**Computed density of states near the Fermi level, Young's modulus and density for crystals that contain copper**

Using the unnamed code at the PBE level, I obtained the density of states near the Fermi level, Young's modulus and density for 9 crystals that contain copper, as tabulated below.

| crystal | DOS within 0.2 eV of the Fermi level (states/eV per atom) | Young's modulus (GPa) | density (g/cm³) |
|---|---|---|---|
| NiCuAgSn (F-43m) | 0.417 | 70.83 | 9.4 |
| Zn2NiCu (Pmmm) | 0.411 | 112.60 | 8.4 |
| CaCu5 (P6/mmm) | 0.427 | 106.85 | 6.5 |
| YCu (CsCl type) | 0.587 | 89.48 | 6.0 |
| Al2CoCu (Heusler) | 0.535 | 166.25 | 5.9 |
| Al2CoCu (P4/mmm) | 0.362 | 183.80 | 5.9 |
| Y3ScCu4 (Im-3m) | 0.664 | 89.95 | 5.8 |
| NaSc2CuTe4 (P4/mmm) | 0.281 | 66.00 | 5.5 |
| CuSnPF (P4/mmm) | 0.154 | 87.28 | 5.4 |

At the upper end of the Young's modulus values lies Al2CoCu (P4/mmm) with 183.80 GPa. At the lower end lies NaSc2CuTe4 with 66.00 GPa. The Young's modulus does not follow the density of states near the Fermi level in any clear way here.